For 12 crystals that contain tin, the table gives mean nearest-neighbour distance and formation energy. The values come from MS-PBEl calculations that I run in VASP. The mean atomic mass is taken from the formula, not from the calculations.

| crystal | structure | mean nearest-neighbour distance (Å) | mean atomic mass (u) | formation energy (eV/atom) |
|---|---|---|---|---|
| AuSn4 | Ccce | 2.869 | 134 | −0.125 |
| Cd4GeSn3As8 | C2 | 2.588 | 92 | −0.110 |
| MgSnSe3 | R-3 | 2.692 | 76 | −0.644 |
| V2Sn | I4/mmm | 2.641 | 74 | −0.144 |
| V6SiSn | Pm-3 | 2.402 | 57 | −0.265 |
| CeSnO4 | P4/mmm | 2.267 | 54 | −2.268 |
| CeSnO4 | P4/nmm | 2.274 | 54 | −2.315 |
| SnO2 | fluorite | 2.210 | 50 | −1.347 |
| ZrSn3O8 | I-42m | 2.034 | 48 | −1.925 |
| ZrSnO4 | I4_1/a | 2.025 | 46 | −2.428 |
| Zr3SnO8 | I-42m | 2.046 | 43 | −2.919 |
| AgSnBO4 | I-4 | 1.683 | 43 | −1.364 |

The mean nearest-neighbour distance ranges from 1.683 Å for AgSnBO4 up to 2.869 Å for AuSn4. The mean nearest-neighbour distance and the mean atomic mass mostly go together. A larger mean nearest-neighbour distance usually comes with a higher mean atomic mass. Compare Zr3SnO8 with ZrSnO4. The mean nearest-neighbour distance is 2.046 Å for Zr3SnO8 and 2.025 Å for ZrSnO4. The mean atomic mass is 43 u and 46 u. So Zr3SnO8 has the larger mean nearest-neighbour distance and yet the lower mean atomic mass.